### Change in volume per atom and distance to the site's neighbours of point defects in crystals that contain nitrogen

The values in the table were obtained from r2SCAN calculations in the unnamed plane-wave code and cover the change in volume per atom and distance to the site's neighbours of 11 point defects in crystals that contain nitrogen.

\begin{tabular}{lrrrr}
\hline
crystal & crystal structure & defect & change in volume (\%) & mean distance to neighbours (Å) \\
\hline
InN & wurtzite & 12.5\% Mn & -2.99 & 2.010 \\
WMoN2 & P-3m1 & V-doped, cell of 36 atoms & -0.72 & 2.127 \\
Zr7HfN8 & C2/m & Nb-doped, cell of 32 atoms & -0.67 & 2.308 \\
TaMo3N4 & C2/m & 16.7\% W & 0.05 & 2.192 \\
TiNbCN & P-6m2 & 11.1\% Mn & 0.17 & 2.149 \\
Sc3InN & Pm-3m & 25\% Pb & 0.21 & 3.170 \\
ZrHfN2 & C2/m & 6.25\% C & 0.53 & 2.258 \\
In4As2PN & Cm & Ge-doped, cell of 32 atoms & 3.45 & 2.623 \\
WN & WC type & 12.5\% F & 3.79 & 2.375 \\
Al2Ga3InN6 & Cm & S-doped, cell of 36 atoms & 4.20 & 2.263 \\
MoN & P6\_3/mmc & 25\% Lu & 6.12 & 2.381 \\
\hline
\end{tabular}

Crystals with a larger distance to the site's neighbours mostly had a larger change in volume per atom as well. Comparing Sc3InN with 25% Pb with S-doped Al2Ga3InN6 went against the tendency: the distance to the site's neighbours of Sc3InN with 25% Pb was larger (3.170 Å against 2.263 Å), yet its change in volume per atom was smaller (0.21 % against 4.20 %). Another exception was found for Nb-doped Zr7HfN8 and TiNbCN with 11.1% Mn. Although the distance to the site's neighbours of Nb-doped Zr7HfN8 was larger (2.308 Å, compared with 2.149 Å for TiNbCN with 11.1% Mn), its change in volume per atom of -0.67 % was smaller than the 0.17 % of TiNbCN with 11.1% Mn. With a distance to the site's neighbours of 2.258 Å for ZrHfN2 with 6.25% C and 2.263 Å for S-doped Al2Ga3InN6, the two crystals were close in distance to the site's neighbours, yet their change in volume per atom came out clearly apart, at 0.53 % and 4.20 %. The distance to the site's neighbours ranged from 2.010 Å for InN with 12.5% Mn to 3.170 Å for Sc3InN with 25% Pb, so these two crystals had the smallest and the largest distance to the site's neighbours in the set.